We calculate the mean nearest-neighbour distance, work function and density of states near the Fermi level of 12 films that contain nitrogen with PBE, using VASP 6.6.1, and collect the values in the table below.

```
crystal	crystal structure	film	mean nearest-neighbour distance (Å)	work function (eV)	DOS within 0.2 eV of the Fermi level (states/eV per atom)
ZrN(001)	rock salt	11.5 Å	2.25	2.34	0.351
HfN(110)	rock salt	14.5 Å	2.22	3.70	0.389
ZrHfN2(110)	P4/mmm	9.1 Å	2.22	2.17	0.424
Y3Sc5In2N10(100)	–	8 Å, In at the surface	2.18	4.44	0.209
Ta5Mo2N7(11-20)	–	10 Å, Mo at the surface	2.16	4.44	0.463
Mo2N(10-10)	P6_3/mmc	9.9 Å	2.13	4.64	0.723
TaNbCN(11-20)	P3m1	4.5 Å	2.11	4.08	0.707
TaW2CN2(010)	Amm2	4.4 Å	2.09	4.50	0.940
Zr2HfN3(10-10)	P-3m1	5.6 Å	2.09	3.78	0.486
HfMoCN(11-20)	P3m1	6.0 Å	2.08	3.93	0.598
HfMoN2(11-20)	P-6m2	6.0 Å	2.07	3.86	0.875
TaNb3V2N6(10-10)	P-62m	4.3 Å	2.04	3.78	0.850
```

Ranking the crystals by mean nearest-neighbour distance and by density of states near the Fermi level gives broadly opposite orders, with a larger mean nearest-neighbour distance usually meaning a lower density of states near the Fermi level. The tendency does not hold between Mo2N(10-10) and Zr2HfN3(10-10): the mean nearest-neighbour distance is 2.13 Å for Mo2N(10-10) and 2.09 Å for Zr2HfN3(10-10), but the density of states near the Fermi level is 0.723 states/eV per atom for Mo2N(10-10) and 0.486 states/eV per atom for Zr2HfN3(10-10), so Mo2N(10-10) has the higher density of states near the Fermi level. Among the 4 crystals that contain tantalum, the mean density of states near the Fermi level is 0.740 states/eV per atom, against 0.507 states/eV per atom for all other entries.